**Table of density of states near the Fermi level and mean nearest-neighbour distance: crystals of space group Pmn2_1**

Calculated with PBEsol in GPAW, the density of states near the Fermi level and mean nearest-neighbour distance of 11 crystals of space group Pmn2_1 are listed here.

```
crystal   DOS within 0.2 eV of the Fermi level (states/eV per atom)  mean nearest-neighbour distance (Å)
PdPtSiGe                                                       0.25                               2.4513
Pt2SiGe                                                        0.23                               2.4603
TiPdSiGe                                                       0.35                               2.5391
CoIrSiGe                                                       0.53                               2.3457
NiIrGe2                                                        0.18                               2.4037
TiCoSiGe                                                       0.55                               2.3966
CoPtSiGe                                                       0.22                               2.3488
AuIrGe2                                                        0.32                               2.4838
ScTaB2                                                         0.51                               2.1387
CoAsS                                                          0.09                               2.2419
Al2CoCu                                                        0.47                               2.4653
```

In these data, density of states near the Fermi level does not follow mean nearest-neighbour distance in any clear way. At the ends of the density of states near the Fermi level range stand CoAsS, with 0.09 states/eV per atom, and TiCoSiGe, with 0.55 states/eV per atom.

Calculations of this kind do not establish that all of these crystals can be made. Some exist only on paper.